## Table of ionisation energy, electron affinity and band gap for films that contain phosphorus

The following table gives ionisation energy, electron affinity and band gap for 6 films that contain phosphorus. Each value is a calculated one. The method is vdW-DF-C09, and the program is SIESTA. Before these calculations, the structures were relaxed with a different method, PBE.

| crystal | crystal structure | film | ionisation energy (eV) | electron affinity (eV) | band gap (eV) |
|---|---|---|---|---|---|
| Al3AsP2(100) | I-4m2 | 3.9 Å | 5.740 | 3.65 | 2.1 |
| Al2AsP(11-20) | P3m1 | 7.9 Å | 5.597 | 3.77 | 1.8 |
| BaFe2P2O8(100) | P-1 | 4.0 Å | 4.818 | 4.08 | 0.7 |
| B7P5N2(110) | – | 11 Å, N at the surface | 5.099 | 4.72 | 0.4 |
| B7As2P5(110) | – | 11 Å, As at the surface | 5.335 | 4.92 | 0.4 |
| BP(110) | – | 11 Å, P at the surface | 5.514 | 5.25 | 0.3 |

Of all crystals here, BP(110) has the largest electron affinity, with 5.25 eV. At the other end is Al3AsP2(100), with 3.65 eV. There is an inverse trend between the electron affinity and the band gap. Crystals with a larger electron affinity mostly show a smaller band gap. Crystals that contain boron number 3. On average their electron affinity is 4.96 eV, against 3.83 eV for the others.